We consider here 19 point defects in crystals that contain copper, whose change in volume per atom and distance to the site's neighbours were computed with r2SCAN in the unnamed code and are listed in the table that follows.

```
crystal      crystal structure                      defect  change in volume (%)  mean distance to neighbours (Å)
CuAg11Sn4                 Fmm2  Ga-doped, cell of 32 atoms                  -1.2                             2.91
Cu3Ag3Sn2                   Pm                    16.7% Ni                  -2.7                             2.84
Al6CuRh                 P4/mmm  Ge-doped, cell of 32 atoms                  -0.2                             2.80
CuAu                    P4/mmm  Zn-doped, cell of 32 atoms                   0.4                             2.77
Al6Cu3IrRu4               Amm2                    16.7% Ga                   0.3                             2.76
AlCu                      C2/m                      10% Hg                   2.5                             2.76
KCuH3                   I4/mcm  Ba-doped, cell of 40 atoms                   0.7                             2.76
CdCuAgSiSe4                I-4  Ga-doped, cell of 32 atoms                  -0.3                             2.63
Cu2HgSnSe4               I-42m                      25% Mn                   3.9                             2.54
GaCuSe2                  I-42d                      10% Pt                   0.7                             2.48
Cu2ZnSnSe4               I-42m  Ge-doped, cell of 32 atoms                  -0.1                             2.46
CuPSe                     Pnma  Zn-doped, cell of 24 atoms                   1.4                             2.43
GaCuHg2Se4                 I-4  Ni-doped, cell of 40 atoms                  -0.9                             2.35
InCuSe2                  I-42d                      25% Be                  -0.4                             2.27
Cu2ZnSnS4                I-42m   O-doped, cell of 32 atoms                  -2.5                             2.13
SrCu2O3                   Cmmm   F-doped, cell of 36 atoms                   0.6                             2.09
SrCuO2                  P4/mmm  Li-doped, cell of 32 atoms                  -0.1                             2.05
CaCuO2                  P4/mmm  Te-doped, cell of 32 atoms                   3.9                             2.00
Cu2GeO4               I4_1/amd  Fe-doped, cell of 28 atoms                  -1.9                             2.00
```

One looks in vain here for a systematic link between the change in volume per atom and the distance to the site's neighbours. If one separates the 4 crystals that contain oxygen from the others, the mean distance to the site's neighbours is 2.04 Å in the first group and 2.59 Å in the second.